Calculated values (PET-MAD-S 1.6, UPET 0.3.1) of the longitudinal speed of sound, minimum optical phonon frequency, density and Poisson's ratio are listed for 18 crystals of space group Cm.

```
crystal     longitudinal speed of sound (km/s)  min. optical phonon at Γ (cm⁻¹)  density (g/cm³)  Poisson's ratio
AlCdAgTe3                                 3.43                             33.7             5.42            0.341
Si5Pb3                                    3.39                             36.1             6.12            0.356
GeSn2Sb                                   3.42                             39.0             6.89            0.334
Mg10TeSe8S                                4.66                             46.1             3.22            0.334
In8AsP7                                   4.60                             51.0             4.82            0.302
Zn4TeSe3                                  4.15                             51.4             5.37            0.291
Al6GaSbAs6                                5.35                             60.4             4.00            0.254
Al6GaAs6N                                 5.81                             63.1             4.00            0.255
Al3B5As8                                  6.14                             72.7             4.39            0.233
AlGaIn4N6                                 6.30                             77.2             6.39            0.297
TaNbSbAs                                  4.98                             88.6            10.11            0.269
YGa2N3                                    6.20                             89.6             5.54            0.333
Ga5BP6                                    6.46                             91.3             4.07            0.220
ScGa5N6                                   7.30                            115.4             5.58            0.283
ZrHf2TiN4                                 6.30                            115.5            10.15            0.247
ScGa2N3                                   7.19                            120.2             5.07            0.309
Si3PbC4                                   7.74                            123.6             5.77            0.213
W2MoSi5Ge                                 6.70                            159.7             9.19            0.165
```

Minimum optical phonon frequency and Poisson's ratio mostly run opposite: a higher minimum optical phonon frequency usually means a lower Poisson's ratio. ScGa2N3 and Al6GaSbAs6 go against this. ScGa2N3 has the higher minimum optical phonon frequency (120.2 cm⁻¹ against 60.4 cm⁻¹), yet its Poisson's ratio is higher: 0.309 against 0.254. Another exception follows from the values. Minimum optical phonon frequency: ScGa5N6 115.4 cm⁻¹, Al3B5As8 72.7 cm⁻¹. Poisson's ratio: ScGa5N6 0.283, Al3B5As8 0.233. Thus ScGa5N6 has the higher minimum optical phonon frequency of the two, while its Poisson's ratio is higher. Mean Poisson's ratio: 0.322 for the 3 crystals that contain tellurium, 0.271 for the rest. Range of the Poisson's ratio: from 0.165 for W2MoSi5Ge to 0.356 for Si5Pb3.